# Maximum atomic spin moments for a set of crystals that contain vanadium

Given: the maximum atomic spin moments of 14 crystals that contain vanadium, as calculated with r2SCAN+rVV10 in VASP 6.6.1. All crystal structures had first been relaxed with PBEsol. Only the mean atomic mass is taken from the formula. The calculations do not supply it.

```
crystal             mean atomic mass (u)  max. spin moment of an atom (μB)
TiVO4 (P2_1)                          27                               1.0
VCrO4 (Cmcm)                          28                               2.8
Ti2NbVO8 (C222)                       31                               1.7
NaVS2 (R-3m)                          35                               1.9
NbVO4 (P-42_1m)                       35                               1.7
TiV2WO8 (Pm)                          38                               1.6
Li2VSe2 (P-4m2)                       45                               2.6
HfV2WO8 (Pmmm)                        49                               1.8
LuVO3 (Imma)                          55                               1.8
Zr2HfVS8 (Amm2)                       56                               1.4
VSe (NiAs type)                       65                               2.3
TiVCo4Sn2 (P4/mmm)                    71                               1.2
V2Te2S (P-6m2)                        78                               2.0
CsVBr3 (P6_3/mmc)                     85                               2.6
```

Sorting by maximum atomic spin moment does not sort the crystals by mean atomic mass in any clear way.